**Data for point defects in crystals that contain scandium: calculated outward shift of the neighbours, maximum shift of a host atom, gap between filled and empty levels and defect formation energy**

Listed here are 16 point defects in crystals that contain scandium with their outward shift of the neighbours, maximum shift of a host atom, gap between filled and empty levels and defect formation energy. These are calculated values, obtained with r2SCAN in VASP, not measurements.

```
crystal      crystal structure                                                    defect  mean outward shift of neighbours (Å)  max. shift of a host atom (Å)  gap between filled and empty levels (eV)  defect formation energy (eV)
ScAlGa3InN6                 R3       N vacancy (next to 3 Ga and 1 Sc), cell of 23 atoms                                -0.091                          0.226                                     0.000                          3.68
ScPtSb            half-Heusler                       Sc-on-Sb antisite, cell of 24 atoms                                -0.064                          0.064                                     0.000                          1.70
ScAl2N3                     Cm                 N vacancy (site 1 of 6), cell of 35 atoms                                -0.073                          0.102                                     0.823                          4.59
YSc3In2N6                 Amm2  N vacancy (next to 2 In, 3 Sc and 1 Y), cell of 23 atoms                                 0.003                          0.203                                     0.000                          2.79
Sc5InN6                  P-3m1         In-on-Sc antisite (site 3 of 3), cell of 36 atoms                                 0.063                          0.063                                     1.076                          4.75
ScAl2InN4                 P3m1                              Sc vacancy, cell of 31 atoms                                 0.130                          0.209                                     0.145                          9.69
LuScAlInO6                  R3                       In-on-Al antisite, cell of 40 atoms                                 0.175                          0.226                                     4.049                          4.01
Sc7AlN8                   P2/m                 N vacancy (site 1 of 4), cell of 31 atoms                                 0.063                          0.074                                     0.000                          4.25
YSc2InN4                  P2/m                        In-on-Y antisite, cell of 32 atoms                                -0.017                          0.047                                     1.377                          4.07
ScAlInN3                  P3m1                       Al-on-In antisite, cell of 24 atoms                                -0.120                          0.123                                     2.006                         -2.47
Sc3AlIn2N6                P4mm                In vacancy (site 2 of 2), cell of 47 atoms                                 0.041                          0.136                                     0.000                          4.83
YScTa2O8                    P2  O vacancy (next to 1 Sc, 1 Ta and 1 Y), cell of 23 atoms                                -0.032                          0.132                                     1.172                          7.19
ScAlN2                     R3m                              Al vacancy, cell of 27 atoms                                 0.399                          0.468                                     0.958                          8.48
ScN                zinc blende                              Sc vacancy, cell of 31 atoms                                 0.326                          0.326                                     0.590                          6.14
YScO3                   P2_1/m                               Y vacancy, cell of 29 atoms                                 0.276                          1.155                                     0.671                         12.97
MgSc2S4                 spinel                              Sc vacancy, cell of 27 atoms                                 0.246                          0.882                                     0.000                          8.68
```

In this table the maximum shift of a host atom and the gap between filled and empty levels show no clear relation to each other. Averaged over the 3 crystals that contain oxygen, the gap between filled and empty levels is 1.964 eV, compared with 0.537 eV for the rest.

All defects considered here carry no charge. Their energies refer to atoms exchanged with the pure elements.